The table below gives the net spin moments per atom of 12 crystals that contain manganese, calculated with LDA in GPAW. Structural relaxation was carried out separately, with PBEsol, before the present calculations were run. The mean atomic mass listed here requires no calculation beyond averaging the atomic masses in the formula.

```
crystal     structure  mean atomic mass (u)  net moment per atom (μB)
La2MnCoPb2      P-4m2                 134.3                     0.604
MnHgSeS            Cm                  91.6                     0.000
KMnSb          P4/nmm                  71.9                     0.000
MnSe2            Pa-3                  71.0                     0.344
Mn2ZnSe4       spinel                  70.2                     0.956
MnCdCoSi         P4mm                  63.6                     0.609
MnFe2Co        P4/mmm                  56.4                     1.728
Mn2SeS           C2/m                  55.2                     0.000
MnNi2Si       Heusler                  50.1                     0.883
MnAlCo2        I4/mmm                  49.9                     0.000
MnSnO3            R-3                  44.3                     0.997
SrMnF6           R-3m                  32.1                     0.375
```

No clear relationship between the mean atomic mass and the net spin moment per atom emerges from this table. MnNi2Si and MnAlCo2 are practically level in mean atomic mass, with 50.1 u and 49.9 u, yet their net spin moment per atom differs clearly, being 0.883 μB for the former and 0.000 μB for the latter. Calculations of this kind do not show whether all of these crystals can be made, and some exist only on paper.